Calculations with optB88-vdW in CP2K 2026.2 gave the lattice parameter a and formation energy shown here. The table contains 9 crystals of space group P3m1. Unlike the other columns, the mean atomic mass is fixed by the formula.

| crystal | a (Å) | formation energy (eV/atom) | mean atomic mass (u) |
|---|---|---|---|
| Hf2TeSeS2 | 3.75 | -1.5111 | 105 |
| ZnPbS2 | 3.97 | -0.6844 | 84 |
| TiTaCN | 3.06 | -1.0314 | 64 |
| GeSeS | 3.57 | -0.1985 | 61 |
| Ta2Si4Ge3C3 | 3.11 | 0.1728 | 61 |
| Si3Pb2C5 | 3.35 | 0.7091 | 56 |
| Si4Ge3Sn2C3 | 3.18 | 0.1886 | 50 |
| Si3Sn2C5 | 3.30 | 0.3793 | 38 |
| Si3Ge2C5 | 3.16 | 0.0276 | 29 |

In most cases, the crystal with the higher mean atomic mass has the lower formation energy. Some pairs break this pattern. Si3Pb2C5 and Si3Ge2C5 form an exception. The mean atomic mass of Si3Pb2C5 is 56 u, against 29 u for Si3Ge2C5. The formation energy of Si3Pb2C5 is 0.7091 eV/atom, which is higher than the 0.0276 eV/atom of Si3Ge2C5. Consider the series Si3Ge2C5 0.0276 eV/atom, Si3Sn2C5 0.3793 eV/atom, Si3Pb2C5 0.7091 eV/atom. One element moves down its group, and the formation energy rises at every step.